The table lists the maximum gap near the Fermi level and maximum atomic spin moment of 7 point defects in crystals that contain aluminium, calculated with r2SCAN+rVV10 in VASP. Before these calculations, the structures had been relaxed with another method, PBE+D3(BJ).

| crystal | crystal structure | defect | max. gap near the Fermi level (eV) | max. spin moment of an atom (μB) |
|---|---|---|---|---|
| Al4TeSeS2 | P3m1 | I-doped, +1.5% biaxial strain in the (0001) plane, cell of 32 atoms | 0.348 | 0.057 |
| AlBPN | P-6m2 | C-doped, cell of 48 atoms | 0.630 | 0.333 |
| AlPSe2S2 | P-4 | P vacancy, cell of 23 atoms | 1.436 | 0.134 |
| CrAlCl2O2 | Pmm2 | 25% N | 1.574 | 2.644 |
| AlPS4 | P222 | P vacancy (site 2 of 2), cell of 23 atoms | 1.846 | 0.119 |
| AlBN2 | Cm | Hg-doped, cell of 36 atoms | 2.723 | 0.248 |
| AlCl3 | C2/m | Cl vacancy (site 2 of 2), +2.4% biaxial strain in the (001) plane, cell of 31 atoms | 3.125 | 0.093 |

Of all the crystals listed, the Cl vacancy in AlCl3 has the largest maximum gap near the Fermi level (3.125 eV) and I-doped Al4TeSeS2 the smallest (0.348 eV). The maximum gap near the Fermi level and the maximum atomic spin moment show no clear relation in this table.